We look at the maximum shift of a host atom, defect formation energy and maximum gap near the Fermi level of 13 point defects in crystals that contain selenium. The numbers are calculated, not measured. The method is PBE+D3(BJ), and the program is the unnamed code.

```
crystal      crystal structure                                                                              defect  max. shift of a host atom (Å)  defect formation energy (eV)  max. gap near the Fermi level (eV)
GaSe                       R3m  Ga vacancy (site 1 of 2), +2% biaxial strain in the (0001) plane, cell of 63 atoms                            1.2                           1.3                                0.45
Se                      P3_121                                                   Se interstitial, cell of 28 atoms                            1.1                           1.7                                0.39
InSe                  P6_3/mmc         Se interstitial, −4.5% biaxial strain in the (0001) plane, cell of 33 atoms                            1.0                           1.2                                1.01
Bi2SeO5                   Aem2                                                    O interstitial, cell of 33 atoms                            0.5                          −0.3                                2.89
GaIn3Se4                  P3m1                                                    O interstitial, cell of 33 atoms                            0.4                          −0.6                                0.55
AlInSe2                     Cm                                   Al-on-In antisite (site 1 of 3), cell of 36 atoms                            0.3                          −0.4                                1.19
Ga3InTe2Se2               P3m1                                                   Ga interstitial, cell of 33 atoms                            0.3                           1.2                                0.38
Ga2In2Se3S                P3m1  Se vacancy (site 2 of 3), +1% biaxial strain in the (0001) plane, cell of 31 atoms                            0.1                           3.0                                0.31
Hf2Se3S                   P3m1                                   S-on-Hf antisite (next to 6 Se), cell of 24 atoms                            0.1                           5.3                                0.32
Al2TeSe                    R3m                                                 Se-on-Te antisite, cell of 52 atoms                            0.1                          −0.9                                1.01
WMoSe4                   P-6m2                                         Se vacancy (next to 3 Mo), cell of 23 atoms                            0.1                           3.2                                0.22
In8Se5S3                    Pm                                    S-on-Se antisite (site 1 of 5), cell of 32 atoms                            0.0                          −0.2                                0.52
W2SeS3                    Pmm2                                                  S-on-Se antisite, cell of 24 atoms                            0.0                          −0.6                                0.87
```

The maximum gap near the Fermi level and the defect formation energy tend to move in opposite directions. A larger maximum gap near the Fermi level mostly comes with a lower defect formation energy. An exception appears with the Se interstitial in InSe and the O interstitial in GaIn3Se4. Of the two, the Se interstitial in InSe has the larger maximum gap near the Fermi level: 1.01 eV versus 0.55 eV. Its defect formation energy, however, is higher: 1.2 eV versus −0.6 eV. We see the same break with the O interstitial in Bi2SeO5 and the Se-on-Te antisite in Al2TeSe. For the O interstitial in Bi2SeO5, the maximum gap near the Fermi level is 2.89 eV. For the Se-on-Te antisite in Al2TeSe, it is 1.01 eV. So the O interstitial in Bi2SeO5 has the larger maximum gap near the Fermi level of the two. Still, its defect formation energy is higher: −0.3 eV for the O interstitial in Bi2SeO5 and −0.9 eV for the Se-on-Te antisite in Al2TeSe. Of all crystals in the table, the O interstitial in Bi2SeO5 has the largest maximum gap near the Fermi level, at 2.89 eV. The smallest maximum gap near the Fermi level belongs to the Se vacancy in WMoSe4, at 0.22 eV.

Two conventions apply. The defects are neutral. Their energies refer to exchange of atoms with the pure elements.